Values of density and volume per atom across crystals that contain mercury

For this entry we calculated the density and volume per atom of 7 crystals that contain mercury, using r2SCAN as implemented in GPAW. Unlike the other columns, the mean atomic mass is simply worked out from the formula.

```
crystal            density (g/cm³)  volume per atom (Å³)  mean atomic mass (u)
HgPdPb4 (I422)              11.949                  26.3                   189
HgPbTe2 (P3m1)               6.697                  41.1                   166
ZnCd2HgTe4 (P3m1)            6.216                  33.4                   125
HgSnTeS (P4/mmm)             7.446                  26.7                   120
CdHg3S4 (P-43m)              6.709                  26.1                   105
MgHgGePbAs4 (I-4)            6.111                  27.3                   101
GaCuHg2S4 (I-42m)            6.168                  22.3                    83
```

- No crystal in the table has a density above that of HgPdPb4 (11.949 g/cm³) or below that of MgHgGePbAs4 (6.111 g/cm³).
- Crystals with a higher density tend to have a higher mean atomic mass as well, though this is a tendency and not a strict rule.
- An exception to watch for is HgSnTeS. Its density of 7.446 g/cm³ is above the 6.697 g/cm³ of HgPbTe2, and still its mean atomic mass (120 u) is lower than that of HgPbTe2 (166 u).
- Although the atoms of HgPbTe2 are heavier, it is the less dense of the two because they take up more room, with a volume per atom of 41.1 Å³ against 26.7 Å³ for HgSnTeS. Density is the mean atomic mass divided by the volume per atom, so this fully accounts for it.
- A further exception comes from comparing CdHg3S4 with ZnCd2HgTe4. For density, CdHg3S4 reaches 6.709 g/cm³ and ZnCd2HgTe4 reaches 6.216 g/cm³, so the density of CdHg3S4 is higher. Even so, the mean atomic mass of CdHg3S4 (105 u) is lower than that of ZnCd2HgTe4 (125 u).
- The lower density of ZnCd2HgTe4 compared with CdHg3S4, despite its heavier atoms, comes from the room they take up: 33.4 Å³ per atom against 26.1 Å³. Density is the mean atomic mass divided by the volume per atom, so nothing else is needed to explain it.
- Although HgPbTe2 and CdHg3S4 are close in density (6.697 g/cm³ and 6.709 g/cm³), they are well apart in mean atomic mass (166 u and 105 u).